# Distance to the site's neighbours, maximum gap near the Fermi level and change in volume per atom of point defects in crystals that contain strontium

The distance to the site's neighbours, maximum gap near the Fermi level and change in volume per atom of 6 point defects in crystals that contain strontium are collected here. Each value is the result of a calculation with r2SCAN in the unnamed plane-wave code.

| crystal | crystal structure | defect | mean distance to neighbours (Å) | max. gap near the Fermi level (eV) | change in volume (%) |
|---|---|---|---|---|---|
| BaSrCd4P4 | C2/m | Ge-doped, cell of 30 atoms | 2.70 | 0.88 | 0.726 |
| Sr2TiO4 | I4/mmm | 5% Se | 2.58 | 1.93 | 4.345 |
| Sr3V2O8 | R-3m | Sc-doped, cell of 52 atoms | 2.21 | 3.75 | −1.295 |
| BaSr2Ti3O9 | P-3m1 | V-doped, cell of 45 atoms | 1.93 | 1.66 | −0.550 |
| SrHfO3 | Pnma | Zr-doped, cell of 40 atoms | 2.10 | 4.70 | 0.218 |
| SrHfTiPbO6 | Pmm2 | Ni-doped, cell of 40 atoms | 1.90 | 1.57 | −3.831 |

The maximum gap near the Fermi level ranges from 0.88 eV for Ge-doped BaSrCd4P4 to 4.70 eV for Zr-doped SrHfO3. Between the maximum gap near the Fermi level and the distance to the site's neighbours, this table shows no clear connection.